Minimum direct gap, density and mean nearest-neighbour distance for crystals that contain hafnium

The table below lists the minimum direct gap, density and mean nearest-neighbour distance of 12 crystals that contain hafnium, calculated at the WC level with SIESTA.

| crystal | structure | minimum direct gap (eV) | density (g/cm³) | mean nearest-neighbour distance (Å) |
|---|---|---|---|---|
| HfPbO3 | R3m | 2.8 | 10.19 | 2.1244 |
| HfTi3O8 | C222 | 2.2 | 5.19 | 1.9398 |
| BaHfO2F2 | R3m | 4.6 | 7.46 | 2.1905 |
| Zr2HfTiSe8 | P-42m | 0.3 | 6.30 | 2.5746 |
| HfGeO4 | I-4m2 | 2.9 | 6.97 | 1.9511 |
| HfPbO3 | Pnma | 2.6 | 10.45 | 2.1796 |
| HfPbO3 | Amm2 | 2.7 | 10.21 | 2.1218 |
| Sr2HfPbO6 | I4/m | 2.1 | 7.71 | 2.1753 |
| NaHf2BiO6 | P4/mmm | 2.5 | 8.41 | 2.1936 |
| BaCaHf2O6 | Fm-3m | 3.5 | 7.49 | 2.2297 |
| Sr2HfSnO6 | P4/mmm | 2.7 | 6.88 | 2.2103 |
| ZrHf2TiO8 | I-42m | 3.4 | 7.97 | 1.9777 |

Comparing density with minimum direct gap across the table shows no obvious pattern. The density ranges from 5.19 g/cm³ for HfTi3O8 to 10.45 g/cm³ for HfPbO3 (Pnma). For the 4 entries that contain lead, the mean density is 9.64 g/cm³. The remaining entries have a mean of 7.08 g/cm³.